This table collects calculated density of states near the Fermi level, band gap and density for 14 crystals that contain sulfur, obtained with rVV10 in VASP.

| crystal | structure | DOS within 0.2 eV of the Fermi level (states/eV per atom) | band gap (eV) | density (g/cm³) |
|---|---|---|---|---|
| NbMoSe3S | P3m1 | 0.483 | 0.0 | 5.91 |
| Ti2MoSe2S4 | P3m1 | 0.345 | 0.0 | 4.39 |
| Ti2CrSe2S4 | P3m1 | 0.423 | 0.0 | 4.02 |
| Hg2SeS | R-3m | 0.540 | 0.0 | 8.94 |
| PtMoTe2S2 | P3m1 | 0.583 | 0.0 | 7.48 |
| TaWSe3S | P3m1 | 0.438 | 0.0 | 8.19 |
| NiSbS3 | C2/m | 0.490 | 0.0 | 4.54 |
| VMoS4 | C2/m | 0.565 | 0.0 | 4.23 |
| CrGa2S4 | P-3m1 | 0.564 | 0.0 | 3.64 |
| NbS2 | CdI2 type | 0.637 | 0.0 | 4.38 |
| Ti2CS2 | I4/mmm | 0.366 | 0.0 | 3.19 |
| TaSnSe2S2 | P-3m1 | 0.409 | 0.0 | 6.21 |
| WSnS4 | P3m1 | 0.262 | 0.0 | 5.61 |
| WS3 | ReO3 type | 0.671 | 0.0 | 4.45 |

The highest density in the table belongs to Hg2SeS (8.94 g/cm³), the lowest to Ti2CS2 (3.19 g/cm³). Across the table, knowing the density of a crystal says little about its density of states near the Fermi level. The density of states near the Fermi level of Ti2MoSe2S4 is 0.345 states/eV per atom and that of WS3 is 0.671 states/eV per atom, although their density is nearly the same: 4.39 g/cm³ against 4.45 g/cm³. A mean density of 3.87 g/cm³ holds for the 3 crystals that contain titanium, and a mean of 5.78 g/cm³ for all others.